Using r2SCAN in VASP, we calculated the density and mean nearest-neighbour distance of 12 crystals of space group I-4 that contain tellurium, and the results are collected in the table below. The mean atomic mass needs no calculation of this kind, as it follows from the formula alone.

```
crystal,density (g/cm³),mean nearest-neighbour distance (Å),mean atomic mass (u)
Li2AlInTe4,4.4,2.69,83
MgAg2SnTe4,5.4,2.79,109
Al2HgTe4,5.5,2.67,109
AlAgPbTe4,5.8,2.70,122
Be4HgTe5,5.9,2.49,87
ZnCu2GeTe4,5.9,2.58,97
In2HgTe4,6.2,2.82,134
Ga2HgTe4,6.2,2.67,121
Cu2HgSiTe4,6.4,2.60,108
In2CuAuTe4,6.5,2.67,125
Tl2HgTe4,7.2,2.87,160
Hg5Te4Se,7.7,2.77,159
```

Of all the crystals here, Tl2HgTe4 has the largest mean nearest-neighbour distance, at 2.87 Å, and Be4HgTe5 the smallest mean nearest-neighbour distance, at 2.49 Å. As a loose trend, the mean nearest-neighbour distance is larger in those crystals whose mean atomic mass is higher. The comparison of In2CuAuTe4 with MgAg2SnTe4 goes against the trend. With 125 u to 109 u, In2CuAuTe4 has the higher mean atomic mass, but with 2.67 Å to 2.79 Å, its mean nearest-neighbour distance is the smaller of the two.

Whether all of these crystals can be made is a question that calculations of this sort leave open. Some have never existed outside a computer.